Below are 8 crystals with the zinc-blende structure with their lattice parameter a, effective electron mass and minimum direct gap, as calculated using VASP 6.6.1 with LDA.

| crystal | a (Å) | electron mass (mₑ) | minimum direct gap (eV) |
|---|---|---|---|
| CdS | 5.77 | 0.11 | 0.95 |
| BP | 4.50 | 0.31 | 3.42 |
| BSb | 5.20 | 0.31 | 2.84 |
| CdSe | 6.02 | 0.04 | 0.42 |
| GaP | 5.39 | 0.31 | 1.89 |
| ZnTe | 6.01 | 0.08 | 1.29 |
| BeS | 4.80 | 0.36 | 5.54 |
| CdTe | 6.42 | 0.05 | 0.63 |

Where lattice parameter a is larger, minimum direct gap is usually smaller. One exception: ZnTe has the larger lattice parameter a (6.01 Å against 5.77 Å for CdS), yet its minimum direct gap (1.29 eV) is larger than that of CdS (0.95 eV).